**Calculated values of density of states near the Fermi level and work function for a set of sheets that contain sulfur**

The table below lists the density of states near the Fermi level and work function of 7 sheets that contain sulfur, all calculated with optB88-vdW in CP2K. The geometries going into these calculations come from a prior relaxation with PBE+D3(BJ).

```
crystal           form  DOS within 0.2 eV of the Fermi level (states/eV per atom)  work function (eV)
NbMoS4        3 layers                                                       0.51               6.295
Nb2WMoS8      2 layers                                                       0.49               6.255
NbSnS4        2 layers                                                       0.43               6.123
VWS4          2 layers                                                       0.50               6.118
LiTa2S4       2 layers                                                       0.38               5.991
TaNbPdS6  single layer                                                       0.17               5.732
TaS2          3 layers                                                       0.55               5.346
```

Of all entries, TaS2 has the smallest work function and NbMoS4 the largest, at 5.346 eV and 6.295 eV respectively. In this table, work function and density of states near the Fermi level do not appear to be related in any clear way. If you split the table, the 3 crystals that contain tantalum come to a mean work function of 5.690 eV, compared with 6.198 eV for the rest.